### A comparison of films with (100) faces by density of states near the Fermi level and work function

This table contains 9 films with (100) faces together with their density of states near the Fermi level and work function. None of the values were taken from elsewhere, since I calculated all of them with LDA in VASP 6.6.1. All structures were taken from an earlier relaxation with PBEsol.

<table>
<tr><th>crystal</th><th>crystal structure</th><th>film</th><th>DOS within 0.2 eV of the Fermi level (states/eV per atom)</th><th>work function (eV)</th></tr>
<tr><td>IrWO4(100)</td><td>P-42_1m</td><td>4.6 Å</td><td>0.783</td><td>5.649</td></tr>
<tr><td>PtSi(100)</td><td>Pnma</td><td>8.4 Å</td><td>0.361</td><td>5.192</td></tr>
<tr><td>Ag2SnTe3(100)</td><td>Imm2</td><td>6.8 Å</td><td>0.352</td><td>5.167</td></tr>
<tr><td>Co2C(100)</td><td>Pnnm</td><td>10.8 Å</td><td>1.013</td><td>4.980</td></tr>
<tr><td>Cu3Sn(100)</td><td>Pmmn</td><td>8.5 Å</td><td>0.263</td><td>4.884</td></tr>
<tr><td>ZrCo2Si2(100)</td><td>I4/mmm</td><td>3.7 Å</td><td>0.921</td><td>4.878</td></tr>
<tr><td>Al2CuAu(100)</td><td>P2_1/m</td><td>6.2 Å</td><td>0.337</td><td>4.598</td></tr>
<tr><td>Hf2Ti2Si6GeSn(100)</td><td>–</td><td>9 Å, Sn at the surface</td><td>0.564</td><td>4.299</td></tr>
<tr><td>TiSi2(100)</td><td>Fddd</td><td>6.0 Å</td><td>0.731</td><td>4.209</td></tr>
</table>

I found the highest density of states near the Fermi level for Co2C(100), at 1.013 states/eV per atom, while the lowest belongs to Cu3Sn(100), at 0.263 states/eV per atom. For these crystals, knowing the density of states near the Fermi level does not tell me much about the work function. Averaged over the 3 crystals that contain tin, the density of states near the Fermi level is 0.393 states/eV per atom. For the remaining crystals the average is 0.691 states/eV per atom.